### Crystals that contain barium: minimum direct gap and mean nearest-neighbour distance

Below are minimum direct gap and mean nearest-neighbour distance for 10 crystals that contain barium. These are calculated values, obtained with r2SCAN in the unnamed code.

<table>
<tr><th>crystal</th><th>structure</th><th>minimum direct gap (eV)</th><th>mean nearest-neighbour distance (Å)</th></tr>
<tr><td>BaNb6O16</td><td>Amm2</td><td>2.87</td><td>1.971</td></tr>
<tr><td>Ba2SiGeN4</td><td>I-4</td><td>3.03</td><td>2.030</td></tr>
<tr><td>Ba4Ti2PtO10</td><td>Cmce</td><td>2.43</td><td>2.118</td></tr>
<tr><td>Ba2ZnWO6</td><td>Fm-3m</td><td>3.54</td><td>2.138</td></tr>
<tr><td>BaTi2PbO6</td><td>P4/mmm</td><td>2.28</td><td>2.138</td></tr>
<tr><td>BaCaZr2O6</td><td>I-42m</td><td>4.27</td><td>2.203</td></tr>
<tr><td>BaCe2SnO6</td><td>R3</td><td>1.57</td><td>2.250</td></tr>
<tr><td>Ba3B2As4</td><td>P2_12_12_1</td><td>1.82</td><td>2.319</td></tr>
<tr><td>Ba4Se3S5</td><td>P1</td><td>1.52</td><td>2.551</td></tr>
<tr><td>Ba8Bi4H2O</td><td>I4/mmm</td><td>0.90</td><td>2.978</td></tr>
</table>

For BaCaZr2O6 the minimum direct gap is 4.27 eV, the largest value here. For Ba8Bi4H2O it is 0.90 eV, the smallest value. Where the minimum direct gap is larger, the mean nearest-neighbour distance is mostly smaller. An exception: BaCaZr2O6 has a larger minimum direct gap than BaNb6O16 (4.27 eV against 2.87 eV), yet its mean nearest-neighbour distance of 2.203 Å is larger than the 1.971 Å of BaNb6O16.